For 16 crystals that contain sulfur, the minimum direct gaps below were calculated with PBE in Quantum ESPRESSO. The structures had been relaxed beforehand with a different method, PBEsol. The mean atomic mass needs no calculation of the crystal. The formula gives it.

```
crystal	structure	mean atomic mass (u)	minimum direct gap (eV)
Pb4TeSe2S	C2/m	143.30	0.396
Zn3Se2S	I-4m2	64.36	1.551
CdZnS2	P-4m2	60.48	1.510
CdS	P6_3mc	72.23	1.161
GaInCu2S4	I-4	54.98	0.409
Cs2LiVS4	Fddd	56.49	1.621
CsAgP2S6	Imm2	49.51	0.911
Mg2SeS	R-3m	39.91	2.761
K2BaS2	P-3m1	55.93	2.941
ZrHfS4	P2_1/c	66.33	0.389
Y8Te3SO8	P4/mmm	62.70	1.638
CaZrCu2S4	Pc	48.33	1.055
Zn2TeS	P3m1	72.60	0.336
MgS	P6_3mc	28.18	3.483
Na3PS4	I-43m	28.52	2.224
Cd3SeS2	P3m1	80.05	0.671
```

At 3.483 eV, the minimum direct gap of MgS is the largest. At 0.336 eV, that of Zn2TeS is the smallest. Crystals with a higher mean atomic mass mostly have a smaller minimum direct gap. An exception: Zn3Se2S has a higher mean atomic mass than GaInCu2S4 (64.36 u against 54.98 u), and still its minimum direct gap of 1.551 eV is larger than that of GaInCu2S4, 0.409 eV. MgS and Na3PS4 nearly match in mean atomic mass (28.18 u, 28.52 u). In minimum direct gap they clearly do not (3.483 eV, 2.224 eV).